## Overview of effective electron mass and band gap in crystals that contain oxygen

This table lists the effective electron mass and band gap of 7 crystals that contain oxygen, as calculated with PBE+U in SIESTA. Before these calculations, all structures were relaxed with LDA. The column for mean atomic mass is derived from the formula alone.

```
crystal       structure  mean atomic mass (u)  electron mass (mₑ)  band gap (eV)
La2Ag2Ge3O10     I4/mmm                  51.3               0.216            0.3
KLaSn2O6         P4/mmm                  51.1               0.210            1.6
Ba2ZrTiO6          Amm2                  51.0               0.629            2.9
La2Ti3Ag2O10     I4/mmm                  46.9               0.663            1.8
Li2HfMoO6           R-3                  38.4               0.656            2.1
Mg2TiGeO6            R3                  26.5               1.436            3.7
Li2TiMoO6           R-3                  25.4               0.564            1.8
```

Where the band gap is larger, the effective electron mass tends to be larger too. One exception is Ba2ZrTiO6: its band gap is larger than that of La2Ti3Ag2O10 (2.9 eV against 1.8 eV), yet its effective electron mass is smaller (0.629 mₑ against 0.663 mₑ).